Notes on band gaps of crystals of space group P-4m2 that contain tin

For 12 crystals of space group P-4m2 that contain tin I calculated the band gaps with HSE06@PBE, using GPAW. The results are in the table. The geometries come from an earlier relaxation with PBE. Unlike the other columns, the mean atomic mass follows directly from the formula.

| crystal | band gap (eV) | mean atomic mass (u) |
|---|---|---|
| GeSnC14 | 2.73 | 22.47 |
| Si14GeSn | 0.87 | 36.53 |
| Hf2Si4GeSnO16 | 3.00 | 38.19 |
| GeSnO4 | 2.07 | 42.56 |
| ZrSnO4 | 3.12 | 45.66 |
| Si3Sn | 0.77 | 50.74 |
| Hf4SiGeSn2O16 | 4.79 | 54.50 |
| Si5Ge6Sn | 0.83 | 57.91 |
| HfSnO4 | 3.16 | 60.20 |
| Hf3SnO8 | 3.93 | 65.18 |
| Cs2Sn2I3Cl3 | 1.30 | 99.03 |
| Sr3CaHg2Sn2 | 0.40 | 117.69 |

The band gap ranges from 0.40 eV for Sr3CaHg2Sn2 to 4.79 eV for Hf4SiGeSn2O16. In this set, knowing the mean atomic mass of a crystal tells me little about its band gap. Averaged over the 4 crystals that contain hafnium, the band gap is 3.72 eV. For the rest it is 1.51 eV.